**Crystals that contain yttrium compared by volume per atom, shortest interatomic distance and density**

I run PBEsol calculations in the unnamed code for 8 crystals that contain yttrium, and the table shows the resulting volume per atom, shortest interatomic distance and density. No calculation goes into the mean atomic mass. The formula fixes it.

<table>
<tr><th>crystal</th><th>structure</th><th>volume per atom (Å³)</th><th>mean atomic mass (u)</th><th>shortest distance (Å)</th><th>density (g/cm³)</th></tr>
<tr><td>YAs</td><td>zinc blende</td><td>32.63</td><td>81.9</td><td>2.767</td><td>4.17</td></tr>
<tr><td>YPd3</td><td>Cu3Au type</td><td>16.69</td><td>102.0</td><td>2.869</td><td>10.15</td></tr>
<tr><td>YAs</td><td>rock salt</td><td>23.74</td><td>81.9</td><td>2.874</td><td>5.73</td></tr>
<tr><td>YP</td><td>zinc blende</td><td>30.13</td><td>59.9</td><td>2.695</td><td>3.30</td></tr>
<tr><td>YB2</td><td>P6/mmm</td><td>11.83</td><td>36.8</td><td>1.889</td><td>5.17</td></tr>
<tr><td>YPt3</td><td>Cu3Au type</td><td>16.77</td><td>168.5</td><td>2.873</td><td>16.69</td></tr>
<tr><td>YTaN3</td><td>R3c</td><td>12.60</td><td>62.4</td><td>1.999</td><td>8.22</td></tr>
<tr><td>YLuO3</td><td>cubic perovskite</td><td>15.07</td><td>62.4</td><td>2.112</td><td>6.87</td></tr>
</table>

The density ranges from 3.30 g/cm³ for YP up to 16.69 g/cm³ for YPt3. Crystals with a higher mean atomic mass mostly have a higher density as well, though not without exception.

Compare YAs (zinc blende) with YTaN3. The mean atomic mass is 81.9 u for YAs (zinc blende) and 62.4 u for YTaN3. The density is 4.17 g/cm³ and 8.22 g/cm³. So YAs (zinc blende) has the higher mean atomic mass and yet the lower density. The lower density of YAs (zinc blende) comes from the room its atoms take up. They occupy 32.63 Å³ each, while those of YTaN3 occupy 12.60 Å³, and this more than offsets the heavier atoms of YAs (zinc blende).